All of the numbers in the following table come from calculations with r2SCAN, run in the unnamed code. They give the maximum gap near the Fermi level, change in volume per atom and distance to the site's neighbours of 17 tin-doped crystals.

```
crystal      crystal structure                      defect  max. gap near the Fermi level (eV)  change in volume (%)  mean distance to neighbours (Å)
Sc2Ge2Te4Se                 Cm  Sn-doped, cell of 36 atoms                                 0.7                  2.01                             3.09
MgPb5Se4S2                C2/m  Sn-doped, cell of 48 atoms                                 0.9                 -0.24                             3.05
GaCd2AgTe4               I-42m  Sn-doped, cell of 32 atoms                                 0.5                  2.10                             2.91
ZnS                zinc blende  Sn-doped, cell of 32 atoms                                 1.5                  3.64                             2.72
CrCuS2                     R3m  Sn-doped, cell of 28 atoms                                 0.4                  3.19                             2.67
Al3In5As4P4                 Cm  Sn-doped, cell of 32 atoms                                 1.0                  0.50                             2.61
AlCuSe2                  I-42d  Sn-doped, cell of 32 atoms                                 0.5                  1.68                             2.59
Ga4GeSb2Se               I-42m  Sn-doped, cell of 40 atoms                                 0.2                 -0.01                             2.59
ZrO2                    Pca2_1  Sn-doped, cell of 24 atoms                                 4.3                  0.42                             2.16
CaAl2O4                 P2_1/m  Sn-doped, cell of 28 atoms                                 3.2                  5.60                             2.16
In2O3                     Ia-3  Sn-doped, cell of 40 atoms                                 1.5                  0.56                             2.10
LiAlO2                P4_12_12  Sn-doped, cell of 32 atoms                                 3.2                  4.44                             2.06
NbGa2SbO8                   Cm  Sn-doped, cell of 48 atoms                                 2.6                  2.37                             2.06
Ca2Nb2O7                 Fd-3m  Sn-doped, cell of 44 atoms                                 2.7                  0.15                             2.04
Nb2O5                     Pbam  Sn-doped, cell of 28 atoms                                 2.3                  2.92                             2.00
Li2PNO2                 Cmc2_1  Sn-doped, cell of 36 atoms                                 4.2                  6.07                             1.97
Na3VO4                   I-42m  Sn-doped, cell of 32 atoms                                 3.8                  3.04                             1.95
```

Reading down the column, we find that the maximum gap near the Fermi level is largest for Sn-doped ZrO2, at 4.3 eV, and smallest for Sn-doped Ga4GeSb2Se, at 0.2 eV. The maximum gap near the Fermi level and the distance to the site's neighbours generally move in opposite directions here: where the maximum gap near the Fermi level is larger, the distance to the site's neighbours is usually smaller.

The comparison of Sn-doped ZrO2 with Sn-doped Nb2O5 goes against the trend. Although Sn-doped ZrO2 has the larger maximum gap near the Fermi level of the two, 4.3 eV rather than 2.3 eV, its distance to the site's neighbours is larger: 2.16 Å against 2.00 Å. The tendency also fails for Sn-doped MgPb5Se4S2 compared with Sn-doped Ga4GeSb2Se. Here Sn-doped MgPb5Se4S2 is the crystal with the larger maximum gap near the Fermi level (0.9 eV versus 0.2 eV), and still its distance to the site's neighbours is larger, since it comes to 3.05 Å, whereas Sn-doped Ga4GeSb2Se has 2.59 Å.